We calculated the densities of states near the Fermi level of 12 crystals of space group P4mm with r2SCAN, using the unnamed plane-wave code, and list them in the following table. The geometries come from a prior relaxation with PBEsol. The mean atomic mass was obtained from the formula of each crystal, not calculated.

```
crystal     DOS within 0.2 eV of the Fermi level (states/eV per atom)  mean atomic mass (u)
YbWSnO6                                                          0.64                 63.51
Zn2Ni2BiAs                                                       0.42                 88.67
FeNi3Ir3Ge                                                       0.76                110.15
TiAlNiRh                                                         0.74                 59.11
CoCu2Mo                                                          0.69                 70.49
YbZrWO6                                                          0.62                 60.46
YbHfWO6                                                          0.63                 70.15
Ca2In3As3                                                        0.26                 81.17
ScCoBC                                                           0.55                 31.68
Ag3Ir3Sb2                                                        0.43                142.97
MnFeNiPt                                                         0.57                 91.14
YbTiWO6                                                          0.67                 55.64
```

Compared across the table, mean atomic mass and density of states near the Fermi level follow no evident pattern. The series YbTiWO6 0.67 states/eV per atom, YbZrWO6 0.62 states/eV per atom, YbHfWO6 0.63 states/eV per atom shows no steady trend in density of states near the Fermi level as the element moves down its group. The density of states near the Fermi level is highest for FeNi3Ir3Ge, at 0.76 states/eV per atom, and lowest for Ca2In3As3, at 0.26 states/eV per atom.